# Point defects in crystals that contain bismuth: calculated maximum atomic spin moment and gap between filled and empty levels

Below, 10 point defects in crystals that contain bismuth are listed together with their maximum atomic spin moment and gap between filled and empty levels, which were obtained from HSE06 calculations in VASP 6.6.1. Prior to these calculations, all structures were relaxed with PBE.

```
crystal	crystal structure	defect	max. spin moment of an atom (μB)	gap between filled and empty levels (eV)
BiSbTe2Se	–	14.3% Zn, sheet	0.040	0.1
NaBiTeSe	P3m1	Pb-doped, cell of 32 atoms	0.114	0.0
BiSbTe3	–	12.5% Si, sheet	0.155	0.4
BiSeI	Pnma	Pb-doped, cell of 24 atoms	0.155	0.3
K2BiSbO6	R3	Ge-doped, cell of 40 atoms	0.167	0.8
AgBiP2Se6	–	P-on-Se antisite (3-fold site), sheet, cell of 30 atoms	0.183	0.7
BiTeI	–	8.33% Si, sheet	0.207	0.9
Cs2BiSbO4	C2	25% N	0.351	1.1
LuBi2ClO4	P4/mmm	Bi interstitial, cell of 33 atoms	0.489	0.3
TiMoBi2O8	C2	Ti-on-Bi antisite (site 2 of 2), cell of 24 atoms	0.733	1.1
```

Where the maximum atomic spin moment is larger, the gap between filled and empty levels is mostly larger too. This tendency is not followed by the Bi interstitial in LuBi2ClO4 and Ge-doped K2BiSbO6. Although the Bi interstitial in LuBi2ClO4 has the larger maximum atomic spin moment (0.489 μB, compared with 0.167 μB for Ge-doped K2BiSbO6), its gap between filled and empty levels of 0.3 eV is smaller than the 0.8 eV of Ge-doped K2BiSbO6. Among the crystals, 4 contain selenium. Their mean gap between filled and empty levels is 0.3 eV, against 0.8 eV for the remainder.